Calculated elastic constant C11, minimum optical phonon frequency and Poisson's ratio for crystals that contain phosphorus

The table below covers 17 crystals that contain phosphorus. Its columns give the elastic constant C11, minimum optical phonon frequency and Poisson's ratio. None of these values was measured. They come from GFN1-xTB calculations in tblite.

| crystal | structure | C11 (GPa) | min. optical phonon at Γ (cm⁻¹) | Poisson's ratio |
|---|---|---|---|---|
| In4SbP3 | P-43m | 79 | 23 | 0.3872 |
| In4SbP3 | I-42m | 80 | 26 | 0.3673 |
| Al2In3As3P2 | R3m | 93 | 17 | 0.3605 |
| AlIn6As2P5 | R3m | 93 | 22 | 0.3486 |
| Al4SbAsP2 | I-42m | 97 | 63 | 0.3135 |
| Al2InAsP4 | P3m1 | 99 | 56 | 0.3721 |
| AlGa3SbP3 | P3m1 | 104 | 31 | 0.3242 |
| GaInAsP3 | P3m1 | 105 | 54 | 0.3856 |
| Al4GaP5 | I-4 | 106 | 117 | 0.2622 |
| Al3Ga4As6P | I-4m2 | 108 | 41 | 0.2834 |
| Al3In4P7 | R3m | 109 | 29 | 0.3190 |
| Al2GaIn4P7 | R3m | 110 | 30 | 0.3185 |
| Al7As5P2 | R3m | 117 | 33 | 0.3040 |
| Al3AsP2 | I-4m2 | 124 | 82 | 0.2845 |
| Al2Ga2BP5 | R3m | 131 | 60 | 0.2933 |
| In4AsP3 | R-3m | 160 | 88 | 0.2951 |
| B5P4N | R3m | 345 | 141 | 0.2164 |

In most cases a higher elastic constant C11 goes with a lower Poisson's ratio. Compare GaInAsP3 with AlIn6As2P5. The elastic constant C11 is 105 GPa for GaInAsP3 and 93 GPa for AlIn6As2P5. By the tendency, you would expect the opposite of what we find: the Poisson's ratio of GaInAsP3 is higher, 0.3856 against 0.3486. The mean Poisson's ratio is 0.3504 for the 9 crystals that contain indium. It is 0.2852 for all the others. Of all crystals here, In4SbP3 (P-43m) has the highest Poisson's ratio: 0.3872. B5P4N has the lowest Poisson's ratio: 0.2164.